### Notes on crystals of space group P3m1 that contain tellurium: formation energy and lattice parameter a

Calculations with PBE+D3 in GPAW give the formation energy and lattice parameter a of 11 crystals of space group P3m1 that contain tellurium. The table collects the results.

| crystal | formation energy (eV/atom) | a (Å) |
|---|---|---|
| HgZnTe2 | -0.2556 | 4.444 |
| ZnPbTe2 | -0.2754 | 4.391 |
| BeCd2Te3 | -0.3141 | 4.375 |
| Cd2HgTe3 | -0.3190 | 4.612 |
| Cd2PbTe3 | -0.3224 | 4.634 |
| Zn2HgTe2Se | -0.3614 | 4.301 |
| AlGaTe2 | -0.3668 | 4.108 |
| ZnCdTe2 | -0.4056 | 4.432 |
| Ga4Te3S | -0.4139 | 4.011 |
| MgCd2Te3 | -0.5657 | 4.586 |
| MgZnTe2 | -0.6290 | 4.407 |

For these crystals, the lattice parameter a and the formation energy appear to be unrelated. The formation energy spans a range from -0.6290 eV/atom for MgZnTe2 to -0.2556 eV/atom for HgZnTe2. A similar lattice parameter a does not imply a similar formation energy. For ZnPbTe2 the values are 4.391 Å and -0.2754 eV/atom. For MgZnTe2 they are 4.407 Å and -0.6290 eV/atom.